## Calculated maximum zone-centre phonon frequency without LO shift, density and elastic constant C33 of crystals that contain zinc

Maximum zone-centre phonon frequency without LO shift, density and elastic constant C33, calculated with MACE-MPA-0 in MACE 0.3.16, for 11 crystals that contain zinc. Values are below. Mean atomic mass was taken from the chemical formula. No calculation involved.

| crystal | mean atomic mass (u) | max. phonon at Γ, no LO shift (cm⁻¹) | density (g/cm³) | C33 (GPa) |
|---|---|---|---|---|
| Ca2MgZn2O5 (R3m) | 31.5 | 571 | 3.6 | 169.8 |
| Mg3Zn3Cd2O8 (P3m1) | 38.9 | 562 | 4.8 | 179.8 |
| Zn3GeO4 (P4/mmm) | 41.6 | 451 | 6.2 | 187.2 |
| Mn2ZnNi3 (P4/mmm) | 58.6 | 251 | 7.8 | 180.2 |
| MgZnSe2 (R3m) | 61.9 | 277 | 4.0 | 92.2 |
| LiZnSn2 (P-3m1) | 77.4 | 370 | 5.8 | 44.8 |
| Zn2Hg2SeS3 (R3m) | 88.4 | 299 | 6.0 | 106.9 |
| ZnPb2S3 (I4/mmm) | 96.0 | 330 | 6.1 | 25.3 |
| Cs4ZnAsP (R3m) | 100.4 | 381 | 3.7 | 24.1 |
| EuZnTe2 (R-3m) | 118.1 | 114 | 6.6 | 79.6 |
| ZnPb6Se7 (R-3m) | 133.0 | 175 | 7.8 | 71.4 |

Where the mean atomic mass is higher, the elastic constant C33 is mostly lower. Zn3GeO4 and Ca2MgZn2O5 go against this. Mean atomic mass: 41.6 u for Zn3GeO4, 31.5 u for Ca2MgZn2O5. Elastic constant C33: 187.2 GPa for Zn3GeO4, 169.8 GPa for Ca2MgZn2O5. So Zn3GeO4 has the higher mean atomic mass but the higher elastic constant C33. EuZnTe2 and LiZnSn2 are another exception. EuZnTe2 has the higher mean atomic mass (118.1 u against 77.4 u), but its elastic constant C33 is higher (79.6 GPa against 44.8 GPa). Average elastic constant C33: 178.9 GPa over the 3 crystals that contain oxygen, 78.1 GPa over all others. Zn3GeO4 has the highest elastic constant C33 in the table, 187.2 GPa. Cs4ZnAsP has the lowest, 24.1 GPa.